## Layer spacing and mean nearest-neighbour distance of sheets that contain germanium

Using VASP 6.6.1 with LDA, layer spacing and mean nearest-neighbour distance were calculated for 6 sheets that contain germanium. The table gives the results.

<table>
<tr><th>crystal</th><th>form</th><th>layer spacing (Å)</th><th>mean nearest-neighbour distance (Å)</th></tr>
<tr><td>GeSeS</td><td>4 layers</td><td>5.7957</td><td>2.456</td></tr>
<tr><td>GePbTeC</td><td>2 layers</td><td>8.9389</td><td>2.264</td></tr>
<tr><td>GeBi2Te4</td><td>2 layers</td><td>13.5025</td><td>3.000</td></tr>
<tr><td>GeSb2Te4</td><td>2 layers</td><td>13.4789</td><td>2.945</td></tr>
<tr><td>Ge2P2Te</td><td>3 layers</td><td>10.0277</td><td>2.409</td></tr>
<tr><td>GeC</td><td>parallel, C over C</td><td>4.1335</td><td>1.860</td></tr>
</table>

- Sorting by layer spacing puts the crystals roughly, but not strictly, in order of rising mean nearest-neighbour distance.
- Compare GePbTeC with GeSeS. The layer spacing of GePbTeC is 8.9389 Å, that of GeSeS 5.7957 Å, and yet the mean nearest-neighbour distance of GePbTeC (2.264 Å) is smaller than that of GeSeS (2.456 Å).
- Between GeC (4.1335 Å) and GeBi2Te4 (13.5025 Å) lies the whole spread of layer spacing in this table.